Below you'll find 9 films with (100) faces that contain sulfur with their ionisation energy and band gap. These are calculated values. The method was PBEsol, run in GPAW 26.7.0.

| crystal | crystal structure | film | ionisation energy (eV) | band gap (eV) |
|---|---|---|---|---|
| Mg3Se2S(100) | I-4m2 | 8.3 Å | 6.28 | 2.838 |
| Zn2SeS(100) | Pmn2_1 | 7.8 Å | 6.01 | 2.424 |
| Zn5SeS4(100) | Imm2 | 3.8 Å | 6.02 | 2.747 |
| Cd2SeS(100) | Pmn2_1 | 6.3 Å | 5.74 | 1.603 |
| Ag3PS4(100) | Pmn2_1 | 11.3 Å | 5.60 | 1.726 |
| AgAuS(100) | Cmcm | 4.5 Å | 5.21 | 2.053 |
| CsTlP2S6(100) | Imm2 | 7.1 Å | 5.65 | 1.751 |
| K2S3(100) | Cmc2_1 | 7.1 Å | 4.67 | 1.656 |
| Zn2CdSeS2(100) | Imm2 | 7.9 Å | 5.84 | 1.850 |

Crystals with a larger band gap mostly have a higher ionisation energy as well. It is a tendency, not a strict rule. AgAuS(100) is one case that doesn't fit. Its band gap of 2.053 eV is larger than the 1.603 eV of Cd2SeS(100). Its ionisation energy of 5.21 eV is lower than the 5.74 eV of Cd2SeS(100). The band gap of Mg3Se2S(100) is the largest here, 2.838 eV. The band gap of Cd2SeS(100) is the smallest, 1.603 eV. 5 crystals in the table contain selenium. Their mean band gap is 2.292 eV, against 1.796 eV for the others.